The table lists the minimum direct gaps of 8 crystals of space group Imm2, calculated with LDA in GPAW. The crystal structures were relaxed beforehand with r2SCAN. The mean atomic mass is not a calculated result. It follows from the formula.

```
crystal,minimum direct gap (eV),mean atomic mass (u)
YGaInN3,0.69,52.58
Hg2SiH2O5,1.01,51.13
MgZn4O5,1.04,36.58
AlGaInP3,1.31,50.74
Al3AsP2,1.47,36.30
Cd2SiH2O5,2.20,33.49
Si2GeSnO8,2.65,31.29
Zn2SiH2O5,3.33,24.09
```

The largest minimum direct gap in the table belongs to Zn2SiH2O5 (3.33 eV), the smallest to YGaInN3 (0.69 eV). The minimum direct gap and the mean atomic mass tend to move in opposite directions: where the minimum direct gap is larger, the mean atomic mass is usually lower. Compare AlGaInP3 and MgZn4O5: the minimum direct gap of AlGaInP3 is larger (1.31 eV against 1.04 eV), while its mean atomic mass of 50.74 u is higher than the 36.58 u of MgZn4O5.